### Crystals of space group P-6m2 that contain tin: net spin moment per atom, density, formation energy and volume per atom

The values in the following table, the net spin moment per atom, density, formation energy and volume per atom of 11 crystals of space group P-6m2 that contain tin, were obtained from PBEsol calculations in the unnamed plane-wave code.

| crystal | net moment per atom (μB) | density (g/cm³) | formation energy (eV/atom) | volume per atom (Å³) |
|---|---|---|---|---|
| Cr3Fe3Sn2 | 0.851 | 8.589 | 0.17 | 13.56 |
| Fe3Mo3Sn2 | 0.860 | 9.421 | 0.15 | 15.26 |
| Mn6GaSn | 1.041 | 8.704 | 0.09 | 12.35 |
| Mn3Fe3Sn2 | 1.384 | 8.975 | 0.07 | 13.18 |
| V3Fe3Sn2 | 0.636 | 8.255 | −0.02 | 14.02 |
| GaFe6Sn | 1.600 | 8.784 | −0.04 | 12.37 |
| Ti3Fe3Sn2 | 0.586 | 7.397 | −0.13 | 15.39 |
| Fe2SiSn | 0.552 | 7.380 | −0.21 | 14.54 |
| LaCeCu2Sn2 | 0.123 | 7.702 | −0.52 | 23.12 |
| LaCeAl2Sn2 | 0.167 | 6.294 | −0.53 | 25.08 |
| In2CuSnO6 | 0.099 | 6.757 | −1.29 | 12.48 |

On the whole, the net spin moment per atom is larger where the density is higher, although the rule is not strict. One exception is Fe3Mo3Sn2, which has a higher density than GaFe6Sn (9.421 g/cm³ against 8.784 g/cm³) but a smaller net spin moment per atom (0.860 μB against 1.600 μB). Among these crystals, In2CuSnO6 has the smallest net spin moment per atom, 0.099 μB, and GaFe6Sn the largest, 1.600 μB.